Below, 15 point defects in crystals that contain barium are listed together with their maximum gap near the Fermi level, distance to the site's neighbours and change in volume per atom. All values were computed in the unnamed plane-wave code with PBEsol.

```
crystal      crystal structure                                         defect  max. gap near the Fermi level (eV)  mean distance to neighbours (Å)  change in volume (%)
Ba2SiO4                   Pnma                     Sn-doped, cell of 28 atoms                                3.50                            1.946                  5.18
BaWO4                   I4_1/a                     Cs-doped, cell of 24 atoms                                4.57                            2.915                  4.05
BaNiO2                    Cmcm                     Pt-doped, cell of 32 atoms                                0.21                            2.031                  1.93
BaTiO3                    Pmm2  25% Nb, −1% biaxial strain in the (100) plane                                1.97                            1.993                  1.09
BaZr2SnO6                 Pmm2                     Au-doped, cell of 40 atoms                                2.12                            2.327                  0.85
BaAl2O4                 P6_322                     Zn-doped, cell of 42 atoms                                3.73                            1.899                  0.79
BaSrCa2Sb2O               I4mm                      N-doped, cell of 35 atoms                                0.53                            2.418                  0.22
BaAl2Se2S2                Cccm                                         25% As                                2.42                            2.453                 -0.02
BaSi2                     Pnma                     Fe-doped, cell of 48 atoms                                0.23                            2.382                 -0.36
Ba2ZrTiO6                 Pmm2                      V-doped, cell of 40 atoms                                1.67                            1.942                 -0.42
BaTe                 CsCl type                     Br-doped, cell of 32 atoms                                0.73                            3.654                 -0.90
BaHfN2                  P4/nmm                     Ti-doped, cell of 32 atoms                                1.00                            2.048                 -1.42
Ba3Nb2O8                  R-3m                     Ge-doped, cell of 26 atoms                                4.45                            1.769                 -1.61
Ba4Zr3O10               I4/mmm                     Ca-doped, cell of 34 atoms                                3.18                            2.754                 -1.66
Ba2ZrO4                 I4/mmm                      V-doped, cell of 35 atoms                                1.69                            1.960                 -2.41
```

A comparison of the change in volume per atom and maximum gap near the Fermi level columns reveals no consistent trend. With 5.18 %, Sn-doped Ba2SiO4 has the largest change in volume per atom of all entries, whereas the change in volume per atom of V-doped Ba2ZrO4, -2.41 %, is the smallest.